Here we collect the work function and surface energy of 9 films with (10-11) faces. Every value was calculated with PBEsol, using VASP.

```
crystal          crystal structure    film  work function (eV)  surface energy (J/m²)
Pd2Pt3(10-11)                 R-3m   9.5 Å                5.38                  2.122
Re(10-11)                      hcp  10.5 Å                5.07                  3.691
ZrCo6Si6(10-11)             P6/mmm   7.3 Å                5.03                  2.311
Cu4Pt(10-11)                  R-3m   4.5 Å                4.81                  1.901
Te(10-11)                   P3_221   8.4 Å                4.67                  0.357
Ag(10-11)                     R-3m   9.8 Å                4.53                  1.038
Ge(10-11)                 P6_3/mmc   9.3 Å                4.38                  0.504
TiO(10-11)                   P-62m   7.1 Å                3.54                  1.774
Ba2P(10-11)                   R-3m  15.6 Å                2.01                  0.390
```

- No crystal here goes above the work function of Pd2Pt3(10-11), which is 5.38 eV, or below that of Ba2P(10-11), which is 2.01 eV.
- On the whole, crystals with a larger work function also have a higher surface energy, though not every pair follows this.
- Not all crystals follow this pattern. The work function is larger for Te(10-11) (4.67 eV) than for TiO(10-11) (3.54 eV), whereas the surface energy of Te(10-11) (0.357 J/m²) is lower than that of TiO(10-11) (1.774 J/m²).